For 7 point defects in crystals that contain tellurium, defect formation energy, maximum shift of a host atom and outward shift of the neighbours were calculated with rev-vdW-DF2 in VASP and are tabulated below.

| crystal | crystal structure | defect | defect formation energy (eV) | max. shift of a host atom (Å) | mean outward shift of neighbours (Å) |
|---|---|---|---|---|---|
| MoTeSe | P-6m2 | Se-on-Te antisite, −0.75% biaxial strain in the (0001) plane, cell of 24 atoms | -0.8 | 0.0 | -0.03 |
| GeSb2Te4 | R3m | Sb-on-Ge antisite, cell of 28 atoms | 0.4 | 0.1 | 0.10 |
| TaMoTe2Se2 | P-6m2 | Mo-on-Te antisite, cell of 24 atoms | 2.1 | 0.2 | -0.19 |
| Sc2Ge2Te5 | P-3m1 | Te vacancy (next to 3 Sc), cell of 35 atoms | 3.4 | 0.1 | 0.13 |
| TaMoTe4 | P-6m2 | Te-on-Mo antisite, cell of 24 atoms | 3.6 | 0.2 | 0.22 |
| Mo2Te3S | P3m1 | Mo vacancy (next to 3 S and 3 Te), cell of 23 atoms | 3.7 | 0.2 | -0.02 |
| NbWTe2Se2 | P3m1 | W-on-Te antisite (next to 3 W), cell of 24 atoms | 4.3 | 0.2 | -0.21 |

Where the defect formation energy is higher, the maximum shift of a host atom is usually larger too. This does not hold for the Te vacancy in Sc2Ge2Te5 and the Mo-on-Te antisite in TaMoTe2Se2. Although the Te vacancy in Sc2Ge2Te5 has the higher defect formation energy (3.4 eV against 2.1 eV), its maximum shift of a host atom of 0.1 Å is smaller than the 0.2 Å of the Mo-on-Te antisite in TaMoTe2Se2. The defect formation energy spans from -0.8 eV for the Se-on-Te antisite in MoTeSe to 4.3 eV for the W-on-Te antisite in NbWTe2Se2. The energies given are for neutral defects and for exchange of atoms with the pure elements.